The table below lists the distance to the site's neighbours, change in volume per atom and maximum gap near the Fermi level of 16 silver-doped crystals, all calculated with PBEsol in the unnamed plane-wave code.

| crystal | crystal structure | defect | mean distance to neighbours (Å) | change in volume (%) | max. gap near the Fermi level (eV) |
|---|---|---|---|---|---|
| Si3N4 | P31c | Ag-doped, cell of 56 atoms | 2.04 | 1.6 | 3.30 |
| BaTiO3 | Amm2 | Ag-doped, cell of 40 atoms | 2.09 | 0.8 | 1.42 |
| Al2O3 | R-3c | Ag-doped, cell of 70 atoms | 2.11 | 1.5 | 3.98 |
| MgZn5O6 | P3m1 | Ag-doped, cell of 36 atoms | 2.21 | 1.4 | 0.59 |
| ZrO2 | P2_1/c | Ag-doped, cell of 24 atoms | 2.21 | 1.0 | 2.67 |
| Sc4C3 | I-43d | Ag-doped, cell of 28 atoms | 2.25 | -0.6 | 0.28 |
| NaLiAl2O4 | C2/m | Ag-doped, cell of 32 atoms | 2.33 | 2.5 | 3.18 |
| ZnS | R3m | Ag-doped, cell of 30 atoms | 2.44 | 0.8 | 1.82 |
| BaYCuS3 | Cmcm | Ag-doped, cell of 36 atoms | 2.50 | 0.9 | 1.07 |
| GaAs | wurtzite | Ag-doped, cell of 36 atoms | 2.50 | 0.3 | 0.20 |
| SrSiO3 | cubic perovskite | Ag-doped, cell of 40 atoms | 2.59 | -0.5 | 2.95 |
| KLiSe | P4/nmm | Ag-doped, cell of 48 atoms | 2.71 | 0.5 | 2.34 |
| MgSe | rock salt | Ag-doped, cell of 54 atoms | 2.75 | 0.1 | 1.42 |
| Cs3RbF4 | Pm-3m | Ag-doped, cell of 32 atoms | 2.84 | -0.3 | 3.63 |
| YPtSb | half-Heusler | Ag-doped, cell of 48 atoms | 2.87 | 0.6 | 0.35 |
| CdPb3Te4 | R-3m | Ag-doped, cell of 32 atoms | 2.98 | -1.0 | 0.24 |

On the whole, the distance to the site's neighbours and the change in volume per atom move in opposite directions: where the distance to the site's neighbours is larger, the change in volume per atom is usually smaller. The tendency does not hold everywhere. Compared with Ag-doped Sc4C3, Ag-doped YPtSb has a larger distance to the site's neighbours (2.87 Å against 2.25 Å) but a larger change in volume per atom (0.6 % against -0.6 %). If we separate the 6 crystals that contain oxygen from the rest, the mean change in volume per atom comes to 1.1 % for that group and 0.3 % for the others.